The table below collects the surface energy, mean nearest-neighbour distance and density of states near the Fermi level for 6 films that contain antimony, computed with PBE in VASP 6.6.1.

| crystal | crystal structure | film | surface energy (J/m²) | mean nearest-neighbour distance (Å) | DOS within 0.2 eV of the Fermi level (states/eV per atom) |
|---|---|---|---|---|---|
| La2Sb(100) | I4/mmm | 9.3 Å | 0.8 | 3.268 | 1.4 |
| Ba2AlSb(010) | Amm2 | 10.5 Å | 0.6 | 3.162 | 0.9 |
| Ga2SbP(11-20) | R-3m | 5.6 Å | 0.5 | 2.576 | 0.6 |
| MgAgSb(100) | P4/nmm | 8.9 Å | 0.4 | 2.837 | 0.2 |
| AuSb2(001) | Pa-3 | 13.6 Å | 0.3 | 2.767 | 0.4 |
| InSb(010) | Pmmn | 9.1 Å | 0.3 | 3.045 | 0.7 |

As a rough rule in this table, a higher density of states near the Fermi level goes along with a larger mean nearest-neighbour distance, with some exceptions. Not every pair fits. With 0.6 states/eV per atom, Ga2SbP(11-20) has a higher density of states near the Fermi level than MgAgSb(100) (0.2 states/eV per atom), and still its mean nearest-neighbour distance of 2.576 Å is smaller than that of MgAgSb(100), 2.837 Å. If we look down the density of states near the Fermi level column, La2Sb(100) has the highest density of states near the Fermi level, 1.4 states/eV per atom, while MgAgSb(100) has the lowest density of states near the Fermi level, 0.2 states/eV per atom.